For 15 crystals of space group Amm2, the table gives the density and mean nearest-neighbour distance as calculated with r2SCAN. The calculations were run in VASP 6.6.1. Unlike the other columns, the mean atomic mass needs no calculation, since it is fixed by the formula alone.

```
crystal      density (g/cm³)  mean nearest-neighbour distance (Å)  mean atomic mass (u)
RuW                   15.911                                 2.67                142.45
PtIrRuMo3             14.445                                 2.73                129.37
PbSnS2                 6.348                                 2.63                 97.51
Cu5AuSn2              10.376                                 2.64                 94.02
AlCd2AgSe4             5.172                                 2.48                 84.44
ZrWSi2Ge2              8.430                                 2.72                 79.42
Cu6SbAsSe8             5.697                                 2.41                 75.61
Ta3V2N5               11.885                                 2.16                 71.48
AlGa3Sb2P2             4.607                                 2.47                 67.70
Ba2TiPbO6              7.109                                 2.14                 62.57
MgHf4ZnO10             7.594                                 2.01                 60.23
Y4ZrHfO10              5.246                                 2.12                 49.08
Sr3ZrHfTiO9            5.987                                 2.13                 48.30
KYZr2O6                4.776                                 2.14                 40.64
Sc3Al2GaN6             3.994                                 1.97                 28.55
```

Of the crystals in the table, RuW has the highest density, at 15.911 g/cm³, and Sc3Al2GaN6 has the lowest, at 3.994 g/cm³. In this table, a higher density mostly goes along with a higher mean atomic mass. AlCd2AgSe4 and MgHf4ZnO10 are one counterexample. The density of MgHf4ZnO10 (7.594 g/cm³) is higher than that of AlCd2AgSe4 (5.172 g/cm³), but the mean atomic mass of MgHf4ZnO10 (60.23 u) is lower than that of AlCd2AgSe4 (84.44 u). The atoms of AlCd2AgSe4 are heavier than those of MgHf4ZnO10, yet AlCd2AgSe4 is less dense. The reason is the volume per atom, which is 27.11 Å³ for AlCd2AgSe4 and 13.17 Å³ for MgHf4ZnO10. Since density is the mean atomic mass divided by this volume, the extra room outweighs the heavier atoms. Another case that does not follow the tendency is Ta3V2N5 compared with PbSnS2. With 11.885 g/cm³, Ta3V2N5 has the higher density of the two, against 6.348 g/cm³ for PbSnS2, but its mean atomic mass of 71.48 u is lower than the 97.51 u found for PbSnS2. That PbSnS2 is less dense than Ta3V2N5 while having heavier atoms follows from the space they occupy. The volume per atom is 25.51 Å³ for PbSnS2 and 9.99 Å³ for Ta3V2N5, and because density is mean atomic mass over volume per atom, the larger volume makes PbSnS2 the less dense one. If only the 3 crystals that contain aluminium are considered, the mean density is 4.591 g/cm³. The remaining crystals give a mean of 8.650 g/cm³.